We calculated the mean nearest-neighbour distance and work function of 9 films that contain copper with r2SCAN, using the unnamed code. The table shows the results.

```
crystal	crystal structure	film	mean nearest-neighbour distance (Å)	work function (eV)
YCu(110)	CsCl type	9.7 Å	2.82	3.2
ScHfCu2(110)	P4/mmm	11.3 Å	2.68	3.8
CuAuSn2(11-20)	P312	7.3 Å	2.63	4.3
Li2Zn5Ga5Cu3Ir5(100)	–	10 Å, Li at the surface	2.57	4.2
AlCuAg(100)	Imm2	4.5 Å	2.57	4.3
CoCuSn2(10-10)	P-3m1	3.4 Å	2.51	4.6
Al5Ni2Cu5Ag3(100)	–	8 Å, Ni at the surface	2.49	4.3
Al6CuPt2(100)	I4/mmm	8.3 Å	2.48	4.5
Al4CuPt(11-20)	R-3m	8.2 Å	2.46	4.5
```

- The largest mean nearest-neighbour distance belongs to YCu(110), at 2.82 Å, while Al4CuPt(11-20) has the smallest, at 2.46 Å.
- As a tendency, the work function decreases as the mean nearest-neighbour distance increases, so crystals with a larger mean nearest-neighbour distance mostly show a smaller work function.
- CuAuSn2(11-20) and Li2Zn5Ga5Cu3Ir5(100) break the pattern. The mean nearest-neighbour distance is 2.63 Å for CuAuSn2(11-20) and 2.57 Å for Li2Zn5Ga5Cu3Ir5(100), yet the work function of CuAuSn2(11-20), 4.3 eV, is larger than the 4.2 eV of Li2Zn5Ga5Cu3Ir5(100).